For 19 point defects in crystals that contain tungsten, the table shows the outward shift of the neighbours and maximum shift of a host atom. These were obtained from MACE-MPA-0+D3(BJ) calculations in MACE 0.3.16.

```
crystal,crystal structure,defect,mean outward shift of neighbours (Å),max. shift of a host atom (Å)
W2Mo2TeSe7,P3m1,"Mo vacancy (next to 6 Se), cell of 35 atoms",-0.158,0.162
W3MoS8,Imm2,"W vacancy (site 1 of 2), cell of 23 atoms",-0.119,0.138
W2Se3S,P3m1,"W vacancy (next to 3 S and 3 Se), cell of 23 atoms",-0.087,0.126
WMoSe2S2,P-6m2,"W vacancy, cell of 23 atoms",-0.061,0.101
W2SeS3,P3m1,"Se vacancy, cell of 23 atoms",-0.054,0.078
W3MoSe4S4,Cm,"Se vacancy (site 4 of 4), cell of 23 atoms",-0.053,0.094
WMo3Te2Se3S3,Pm,"S-on-Se antisite (site 3 of 3), cell of 24 atoms",-0.038,0.045
WMoTe2S2,P3m1,"W-on-Mo antisite, cell of 24 atoms",-0.004,0.114
W2Mo2SeS7,Pm,"W-on-Mo antisite (next to 5 S and 1 Se), cell of 24 atoms",0.000,0.036
WMo3Se2S6,P-6m2,"W-on-Mo antisite (site 1 of 2), cell of 36 atoms",0.003,0.033
W4Se7S,P3m1,"Se vacancy (site 2 of 7), cell of 35 atoms",0.023,0.037
W2Mo2Se7S,P3m1,"Se vacancy (site 1 of 7), cell of 35 atoms",0.039,0.041
W4TeSe7,Pm,"Te-on-Se antisite (site 7 of 7), cell of 24 atoms",0.040,0.058
Ba2ZnWO6,Fm-3m,"Zn vacancy, cell of 39 atoms",0.051,0.098
WMoTeS3,P3m1,"S-on-Mo antisite (site 1 of 2), cell of 36 atoms",0.074,0.246
WMoSeS3,P3m1,"S vacancy (site 3 of 6), cell of 35 atoms",0.114,0.116
WMo3Se8,Pmm2,"Se-on-Mo antisite (site 2 of 3), cell of 24 atoms",0.116,0.164
WSe2,P6_3/mmc,"Se-on-W antisite, +1% biaxial strain in the (0001) plane, cell of 24 atoms",0.118,0.203
WMoSe4,P-3m1,"Se-on-W antisite, cell of 36 atoms",0.119,0.191
```

The outward shift of the neighbours of the Se-on-W antisite in WMoSe4 is 0.119 Å, the largest in the table. The outward shift of the neighbours of the Mo vacancy in W2Mo2TeSe7 is -0.158 Å, the smallest. In this table, the outward shift of the neighbours and the maximum shift of a host atom show no clear relation.